Table of maximum atomic spin moments for crystals of three elements

I calculated the maximum atomic spin moments of 17 crystals of three elements with PBE, using FLEUR MaX-R8.1, and the values are collected in the table below. All structures had been relaxed with PBEsol first, and I used them as they were. I added the mean atomic mass for comparison, but it comes straight from the formula rather than from the calculations.

| crystal | mean atomic mass (u) | max. spin moment of an atom (μB) |
|---|---|---|
| MgMn4S6 (R-3) | 40 | 3.220 |
| AlFe2Co3 (P-3m1) | 53 | 2.751 |
| Al2Ni9Ge (P-3m1) | 55 | 0.168 |
| Mn2Fe5Co (C2/m) | 56 | 2.299 |
| Mn2FeCo5 (I4/mmm) | 58 | 2.864 |
| InFe3C (Pm-3m) | 59 | 1.155 |
| TbYAl4 (P6/mmm) | 59 | 5.966 |
| GaFe2Co3 (P4/mmm) | 60 | 2.769 |
| CoNi2Cu (P3m1) | 60 | 1.700 |
| Fe3Co8Pd (P2/m) | 62 | 2.660 |
| Fe2TeO (R-3m) | 64 | 2.881 |
| TiCoSb (half-Heusler) | 76 | 0.064 |
| AlCo2W (Heusler) | 82 | 0.925 |
| Mn7Pd6Pt (P4/mmm) | 87 | 3.924 |
| Al3CoIr2 (C2/m) | 87 | 0.211 |
| MnCdTe2 (Pmmm) | 106 | 4.233 |
| Gd2BiO2 (I4/mmm) | 111 | 6.875 |

The maximum atomic spin moment ranges from 0.064 μB for TiCoSb up to 6.875 μB for Gd2BiO2. As far as I can tell, knowing the mean atomic mass of a crystal in this set tells you little about its maximum atomic spin moment. Although TbYAl4 and CoNi2Cu are about level in mean atomic mass, at 59 u and 60 u, they are well apart in maximum atomic spin moment, at 5.966 μB and 1.700 μB. If I take only the 9 crystals that contain cobalt, the maximum atomic spin moment averages 1.805 μB. The others average 3.553 μB.